The table lists elastic constant C12, Young's modulus, maximum zone-centre phonon frequency without LO shift and Fermi velocity for 7 crystals of three elements. All values were calculated with vdW-DF-cx in SIESTA 5.4.2.

| crystal | structure | C12 (GPa) | Young's modulus (GPa) | max. phonon at Γ, no LO shift (cm⁻¹) | mean Fermi velocity (×10⁵ m/s) |
|---|---|---|---|---|---|
| Ni2AgSn | Heusler | 144 | 100.5 | 207.4 | 5.93 |
| LiMgAl | half-Heusler | 25 | 16.5 | 397.9 | 9.01 |
| Li2InNi | F-43m | 53 | 75.9 | 434.9 | 6.62 |
| GeSnPb2 | P-4m2 | 21 | 38.9 | 177.4 | 6.41 |
| Ni2PI | P-6m2 | 99 | 45.3 | 309.1 | 3.42 |
| HgPbTe2 | R-3m | 40 | 40.4 | 112.5 | 6.05 |
| LuTlCu2 | Heusler | 91 | 118.8 | 171.7 | 7.99 |

Elastic constant C12 and Young's modulus tend to rise together. Where the elastic constant C12 is higher, the Young's modulus is mostly higher. Compare Ni2AgSn with LuTlCu2. Ni2AgSn has the higher elastic constant C12 (144 GPa against 91 GPa), but its Young's modulus is lower (100.5 GPa against 118.8 GPa).